Work function and density of states near the Fermi level of films that contain silver

The table that follows gathers 8 films that contain silver together with their work function and density of states near the Fermi level. The values are not measured but calculated, with PBEsol as implemented in PySCF. The atomic positions and cell shapes are those obtained by an earlier relaxation with PBE.

| crystal | crystal structure | film | work function (eV) | DOS within 0.2 eV of the Fermi level (states/eV per atom) |
|---|---|---|---|---|
| Ag5Se3S2(110) | – | 10 Å, S at the surface | 6.002 | 0.954 |
| Ag5Se3Br2(110) | – | 10 Å, Br at the surface | 5.895 | 0.759 |
| AgSe(110) | – | 10 Å, Se at the surface | 5.875 | 0.907 |
| Ag5Te2Se3(110) | – | 10 Å, Te at the surface | 5.341 | 0.843 |
| InAgAu3(11-20) | P3m1 | 4.6 Å | 4.877 | 0.293 |
| CdAg2(001) | Immm | 18.0 Å | 4.172 | 0.309 |
| InAgSn(11-20) | P3m1 | 5.1 Å | 4.171 | 0.519 |
| LiAg2(0001) | P-3m1 | 13.7 Å | 4.133 | 0.291 |

The density of states near the Fermi level ranges from 0.291 states/eV per atom for LiAg2(0001) to 0.954 states/eV per atom for Ag5Se3S2(110). Looking down the table, I see that the crystals with a higher density of states near the Fermi level mostly show a larger work function too. A counterexample: InAgSn(11-20) (density of states near the Fermi level 0.519 states/eV per atom, work function 4.171 eV) and InAgAu3(11-20) (density of states near the Fermi level 0.293 states/eV per atom, work function 4.877 eV). The density of states near the Fermi level of InAgSn(11-20) is higher, yet its work function is smaller. Averaged over the 4 crystals that contain selenium, the density of states near the Fermi level is 0.866 states/eV per atom. For the remaining crystals the mean is 0.353 states/eV per atom.